The electron affinity and band gap of films with (110) faces

For 10 films with (110) faces we have calculated the electron affinity and band gap with PBE+D3, using GPAW 26.7.0, and the results are collected in the following table. All crystal structures were first relaxed with a different method, namely PBE, and then used in these calculations.

| crystal | crystal structure | film | electron affinity (eV) | band gap (eV) |
|---|---|---|---|---|
| MgO(110) | rock salt | 10.5 Å | 2.59 | 2.062 |
| SnS2(110) | I-42d | 8.7 Å | 4.63 | 1.611 |
| CdTe(110) | zinc blende | 14.0 Å | 4.14 | 1.152 |
| GaP(110) | zinc blende | 9.7 Å | 4.30 | 1.060 |
| GaAs(110) | – | 10 Å, As at the surface | 4.09 | 0.876 |
| InAs(110) | zinc blende | 10.9 Å | 4.12 | 0.640 |
| InCuSe2(110) | I-42d | 8.3 Å | 4.18 | 0.621 |
| CsKTe3(110) | Cmc2_1 | 20.8 Å | 3.72 | 0.574 |
| GaSb(110) | zinc blende | 8.8 Å | 4.02 | 0.537 |
| Ga5Sb2As3(110) | – | 10 Å, Sb at the surface | 4.10 | 0.379 |

Between the band gap and the electron affinity no clear relation can be seen in this table. The largest band gap in the table belongs to MgO(110) (2.062 eV), the smallest to Ga5Sb2As3(110) (0.379 eV).